These are calculated values, not measured ones: maximum zone-centre phonon frequency without LO shift, Young's modulus and Poisson's ratio for 15 crystals of space group R3m, computed with PET-OMat-S+D3(BJ) using UPET. Unlike the other columns, the mean atomic mass comes from the formula, not from the calculations.

```
crystal      max. phonon at Γ, no LO shift (cm⁻¹)  Young's modulus (GPa)  Poisson's ratio  mean atomic mass (u)
Cd2AsI                                     207.09                  18.22             0.38                   107
In7Sb3As4                                  212.85                  50.98             0.32                   105
As2Te2Se                                   226.18                  45.68             0.31                    97
Zr2BrN2Cl                                  611.24                  58.72             0.31                    54
GaInSe3                                    281.39                  45.91             0.30                    84
Zn2BeS3                                    594.35                 101.01             0.29                    39
Ga4In3Sb7                                  213.08                  54.26             0.29                   105
Sb3AsTe4Se2                                191.60                  45.92             0.28                   111
Al7Sb3As4                                  376.04                  83.82             0.28                    61
Al4As3P                                    441.10                 104.17             0.27                    45
Y2Ni2SiTe                                  285.85                 139.16             0.27                    75
Ga7Sb3As4                                  261.58                  81.71             0.26                    82
InS                                        287.39                  43.90             0.25                    73
ScAsTeSe2                                  261.00                  72.11             0.24                    81
B4AsP3                                     807.00                 327.75             0.14                    26
```

There is a tendency for the Young's modulus to be lower where the mean atomic mass is higher. Ga4In3Sb7 and InS go against this: the mean atomic mass of Ga4In3Sb7 is higher (105 u against 73 u), yet its Young's modulus is higher (54.26 GPa against 43.90 GPa).